### Calculated maximum gap near the Fermi level and maximum atomic spin moment for point defects in crystals that contain arsenic

With r2SCAN in GPAW, we calculate the maximum gap near the Fermi level and maximum atomic spin moment of 10 point defects in crystals that contain arsenic and list them below. Before these calculations, we relax the crystal structures with PBE.

```json
[
  {"crystal": "Ga3BAs4", "crystal structure": "P-43m", "defect": "H interstitial, cell of 33 atoms", "max. gap near the Fermi level (eV)": 0.2, "max. spin moment of an atom (μB)": 0.260},
  {"crystal": "Al3GaAs3P", "crystal structure": "R3m", "defect": "As vacancy (site 2 of 3), cell of 31 atoms", "max. gap near the Fermi level (eV)": 0.3, "max. spin moment of an atom (μB)": 0.065},
  {"crystal": "SrMg2As2", "crystal structure": "P-3m1", "defect": "25% In, −3% biaxial strain in the (0001) plane", "max. gap near the Fermi level (eV)": 0.5, "max. spin moment of an atom (μB)": 0.123},
  {"crystal": "GaIn2As2P", "crystal structure": "Imm2", "defect": "Ti-doped, cell of 30 atoms", "max. gap near the Fermi level (eV)": 0.5, "max. spin moment of an atom (μB)": 0.727},
  {"crystal": "Ga3AlAs4", "crystal structure": "P3m1", "defect": "Ga vacancy (site 1 of 3), cell of 31 atoms", "max. gap near the Fermi level (eV)": 0.7, "max. spin moment of an atom (μB)": 0.156},
  {"crystal": "Al5GaAsP5", "crystal structure": "Pmm2", "defect": "P-on-Al antisite (next to 1 As and 3 P), cell of 24 atoms", "max. gap near the Fermi level (eV)": 0.8, "max. spin moment of an atom (μB)": 0.009},
  {"crystal": "Al2AsP", "crystal structure": "R3m", "defect": "P interstitial, +1.2% biaxial strain in the (0001) plane, cell of 29 atoms", "max. gap near the Fermi level (eV)": 0.8, "max. spin moment of an atom (μB)": 0.141},
  {"crystal": "Al2Ga2As3P", "crystal structure": "Cm", "defect": "As vacancy (site 3 of 3), cell of 31 atoms", "max. gap near the Fermi level (eV)": 0.8, "max. spin moment of an atom (μB)": 0.092},
  {"crystal": "LiBeAs", "crystal structure": "P4/nmm", "defect": "As vacancy, cell of 47 atoms", "max. gap near the Fermi level (eV)": 1.0, "max. spin moment of an atom (μB)": 0.025},
  {"crystal": "Mg2As2O7", "crystal structure": "C2/m", "defect": "14.3% P", "max. gap near the Fermi level (eV)": 2.0, "max. spin moment of an atom (μB)": 0.349}
]
```

Ti-doped GaIn2As2P has the largest maximum atomic spin moment in the table, 0.727 μB, and the P-on-Al antisite in Al5GaAsP5 has the smallest maximum atomic spin moment, 0.009 μB. Here the maximum gap near the Fermi level gives no clear guide to the maximum atomic spin moment.